## Calculated volumes per atom of crystals of space group P-43m

For 6 crystals of space group P-43m, the volumes per atom were computed with revPBE+D3(BJ) using SIESTA 5.4.2, and the results are collected in the following table. The mean atomic mass listed for each crystal is fixed by its formula rather than computed.

```
crystal	mean atomic mass (u)	volume per atom (Å³)
Mg3CdS4	39.20	22.83
In4AsP3	78.39	26.31
Mg3CdSe4	62.65	26.43
In4SbP3	84.25	27.74
In4As3P	89.38	27.81
In4Sb3P	106.94	32.43
```

When the crystals are compared in pairs, the one with the higher mean atomic mass usually also has the larger volume per atom. A counterexample is In4AsP3, whose mean atomic mass (78.39 u) is higher than that of Mg3CdSe4 (62.65 u) but whose volume per atom (26.31 Å³) is smaller than the value for Mg3CdSe4 (26.43 Å³). The volumes per atom range from 22.83 Å³ for Mg3CdS4 to 32.43 Å³ for In4Sb3P.